Calculations with PET-OMAD-S in UPET supply the elastic constant C33, bulk modulus and lattice parameter a of 10 crystals of space group P-3m1 that contain nitrogen, and the table collects the results.

| crystal | C33 (GPa) | bulk modulus (GPa) | a (Å) |
|---|---|---|---|
| LaSc2N3 | 328.3 | 157.61 | 3.30 |
| LaAl2N3 | 414.2 | 176.56 | 3.10 |
| HfTi2C2N | 450.2 | 246.82 | 3.10 |
| Zr2TaC2N | 421.0 | 252.29 | 3.22 |
| Zr2MoN3 | 407.3 | 265.67 | 3.24 |
| ZrTaN2 | 572.4 | 267.12 | 2.99 |
| HfTaN2 | 582.8 | 280.73 | 2.98 |
| TiTaN2 | 617.6 | 285.18 | 2.90 |
| ZrTa2N3 | 353.3 | 289.08 | 3.13 |
| WMo3N4 | 668.1 | 351.85 | 2.83 |

If we order the crystals by bulk modulus, we see that those with a higher bulk modulus mostly have a smaller lattice parameter a, though not in every case. A counterexample is provided by Zr2MoN3, whose bulk modulus of 265.67 GPa is higher than the 176.56 GPa of LaAl2N3, while its lattice parameter a (3.24 Å) is nevertheless larger than the 3.10 Å of LaAl2N3. The bulk modulus ranges from 157.61 GPa for LaSc2N3 up to 351.85 GPa for WMo3N4, so these two crystals mark the lowest and the highest bulk modulus in the table. The sequence TiTaN2 285.18 GPa, ZrTaN2 267.12 GPa, HfTaN2 280.73 GPa replaces a single element by the next one down its group, but the bulk modulus does not change in one direction all the way.